Crystals of space group P-1 that contain oxygen compared by Young's modulus, bulk modulus and lattice parameter b

This table covers 13 crystals of space group P-1 that contain oxygen. Its columns give the Young's modulus, bulk modulus and lattice parameter b, computed with MACE-MPA-0 using MACE.

<table>
<tr><th>crystal</th><th>Young's modulus (GPa)</th><th>bulk modulus (GPa)</th><th>b (Å)</th></tr>
<tr><td>HfSi2SnO8</td><td>317.38</td><td>219.83</td><td>5.330</td></tr>
<tr><td>Ba2NaCu2AgO4</td><td>36.01</td><td>41.43</td><td>6.465</td></tr>
<tr><td>LaYH2O4</td><td>115.42</td><td>96.68</td><td>6.243</td></tr>
<tr><td>BiSbAs2O10</td><td>73.50</td><td>54.84</td><td>5.736</td></tr>
<tr><td>CaCd3C4O12</td><td>73.01</td><td>78.57</td><td>6.585</td></tr>
<tr><td>Ba2ZrHfAg4O8</td><td>72.47</td><td>80.77</td><td>6.965</td></tr>
<tr><td>Sc2Al4GaInO12</td><td>166.25</td><td>141.68</td><td>5.108</td></tr>
<tr><td>ZnAl3GaCdO8</td><td>209.87</td><td>182.57</td><td>5.881</td></tr>
<tr><td>Hf2SiSnO8</td><td>246.41</td><td>230.22</td><td>5.022</td></tr>
<tr><td>LuGaAg2O4</td><td>109.43</td><td>122.66</td><td>6.554</td></tr>
<tr><td>Ba3Sn2B6O16</td><td>81.91</td><td>68.48</td><td>7.831</td></tr>
<tr><td>KBaNaSnO4</td><td>69.72</td><td>43.28</td><td>6.963</td></tr>
<tr><td>Zr2SiSnO8</td><td>253.72</td><td>196.76</td><td>5.590</td></tr>
</table>

HfSi2SnO8 has the highest Young's modulus here, 317.38 GPa. Ba2NaCu2AgO4 has the lowest, 36.01 GPa. Now compare the bulk modulus with the Young's modulus. Crystals whose bulk modulus is higher mostly have a higher Young's modulus too. This is a tendency, not a strict rule.

Ba2ZrHfAg4O8 and BiSbAs2O10 break the pattern. The bulk modulus of Ba2ZrHfAg4O8 is higher: 80.77 GPa against 54.84 GPa. But its Young's modulus is lower: 72.47 GPa against 73.50 GPa. Take the 3 crystals that contain silicon as one group. Their Young's modulus averages 272.50 GPa. Everything else averages 100.76 GPa. We should keep in mind that not all of these crystals may be makeable. Calculations of this kind cannot show that. Some exist only on paper.